**Minimum optical phonon frequency and elastic constant C11 for crystals that contain zirconium, as calculated**

For 10 crystals that contain zirconium, the table gives the minimum optical phonon frequency and elastic constant C11. These are calculated values, obtained with MACE-MPA-0 in MACE 0.3.16.

| crystal | structure | min. optical phonon at Γ (cm⁻¹) | C11 (GPa) |
|---|---|---|---|
| ScZr3Al12 | P4mm | 77 | 189.87 |
| ZrTa | R-3m | -38 | 134.93 |
| Zr2InB | P6_3/mmc | 51 | 137.89 |
| ZrHf5N6 | P4/mmm | 61 | 436.64 |
| ZrHfSi2O8 | I-4m2 | 148 | 367.42 |
| ZrZnCu2Se4 | I-42m | 44 | 66.88 |
| ZrTa2B3 | P-3m1 | 121 | 430.93 |
| ZrTiGe | I4/mmm | 101 | 148.06 |
| Zr2VN3 | I4/mmm | 113 | 399.25 |
| ZrCo2H4 | I4_1/a | 90 | 254.00 |

On the whole, the elastic constant C11 is higher where the minimum optical phonon frequency is higher, although this is a tendency and not a strict rule. ZrHfSi2O8 and ZrHf5N6 go against the tendency. Although the minimum optical phonon frequency of ZrHfSi2O8 is higher (148 cm⁻¹ versus 61 cm⁻¹), its elastic constant C11 is lower than that of ZrHf5N6 (367.42 GPa versus 436.64 GPa). The elastic constant C11 is highest for ZrHf5N6, at 436.64 GPa, and lowest for ZrZnCu2Se4, at 66.88 GPa.

The table lists the phonon frequencies of the structure. Any frequency shown with a minus sign is in fact imaginary, and its presence means that this form of the structure is not stable.